Computed lattice parameter a and formation energy for a set of crystals of space group Pmmn

For 11 crystals of space group Pmmn, the lattice parameter a and formation energy were calculated with rev-vdW-DF2 using VASP, and the results are given below.

\begin{tabular}{lrr}
\hline
crystal & a (Å) & formation energy (eV/atom) \\
\hline
CrClO & 3.188 & -1.721 \\
WTeO6 & 3.776 & -1.430 \\
Sb2O3 & 3.382 & -1.302 \\
FeClO & 3.256 & -1.059 \\
VWS4 & 3.166 & -0.995 \\
AlBN2 & 2.768 & -0.986 \\
Pb2AsF & 4.145 & -0.841 \\
MoTeSe & 3.419 & -0.457 \\
InBN2 & 2.860 & -0.083 \\
GaInN2 & 3.493 & -0.078 \\
CuTe & 3.205 & -0.047 \\
\hline
\end{tabular}

The largest lattice parameter a in the table is found for Pb2AsF (4.145 Å), the smallest for AlBN2 (2.768 Å). From these values, no systematic dependence of the lattice parameter a on the formation energy can be identified. The 3 crystals that contain nitrogen have a mean lattice parameter a of 3.040 Å, the remaining ones a mean of 3.442 Å.